### Computed density, volume per atom and band gap of selected crystals that contain strontium

Table contents: density, volume per atom and band gap of 6 crystals that contain strontium, from r2SCAN calculations performed with VASP 6.6.1. Mean atomic masses are derived from the formulae and do not result from the calculations.

| crystal | structure | density (g/cm³) | volume per atom (Å³) | mean atomic mass (u) | band gap (eV) |
|---|---|---|---|---|---|
| KSrZrNbO6 | F-43m | 4.984 | 13.55 | 40.68 | 2.8 |
| Ba3Sr5Ti8O24 | P4/mmm | 5.466 | 12.28 | 40.43 | 2.2 |
| Sr2SnO4 | I4/mmm | 5.690 | 14.92 | 51.14 | 3.5 |
| SrRuO3 | cubic perovskite | 6.369 | 12.34 | 47.34 | 0.0 |
| SrPdTe | I4_1md | 6.528 | 27.27 | 107.21 | 0.2 |
| SrPb3 | Cu3Au type | 9.389 | 31.36 | 177.30 | 0.0 |

The largest volume per atom is found for SrPb3, the smallest volume per atom for Ba3Sr5Ti8O24. The data show a general trend of mean atomic mass rising with volume per atom. For KSrZrNbO6 and SrRuO3 the trend does not hold: KSrZrNbO6 has the larger volume per atom (13.55 Å³, 12.34 Å³ for SrRuO3), and its mean atomic mass of 40.68 u is lower than the 47.34 u of SrRuO3.